Results for crystals that contain palladium: density of states near the Fermi level, volume per atom and formation energy

Collected below are the density of states near the Fermi level, volume per atom and formation energy of 10 crystals that contain palladium, obtained from PBE calculations carried out with Quantum ESPRESSO 7.5.

```
crystal           DOS within 0.2 eV of the Fermi level (states/eV per atom)  volume per atom (Å³)  formation energy (eV/atom)
Co3PdSi3Ge (R3)                                                       0.443                12.138                       -0.37
Ni2Pd2SiGe3 (Pm)                                                      0.324                14.798                       -0.39
Pd2Pt (Immm)                                                          2.078                15.367                       -0.01
NbPd3 (I4/mmm)                                                        0.493                15.619                       -0.43
PdPtW6 (P4/mmm)                                                       0.772                15.796                        0.09
InCoAgPd3 (P3m1)                                                      1.016                16.054                       -0.11
Al3Pd2 (P-3m1)                                                        0.239                16.258                       -0.76
InNiAgPd (P3m1)                                                       0.617                16.657                        0.04
Pd2GeBi (Cm)                                                          0.353                19.418                       -0.24
AuPdSn (I4/mmm)                                                       0.465                19.517                       -0.30
```

The highest formation energy in the table, 0.09 eV/atom, belongs to PdPtW6, whereas Al3Pd2 has the lowest, -0.76 eV/atom. The table shows a general tendency for the formation energy to rise with the density of states near the Fermi level, even if individual crystals depart from it. Counter to this trend, the density of states near the Fermi level of NbPd3 (0.493 states/eV per atom) is higher than that of Pd2GeBi (0.353 states/eV per atom), and yet the formation energy of NbPd3 (-0.43 eV/atom) is lower than that of Pd2GeBi (-0.24 eV/atom). PBE usually gives volumes slightly larger than measured, and so densities slightly too low.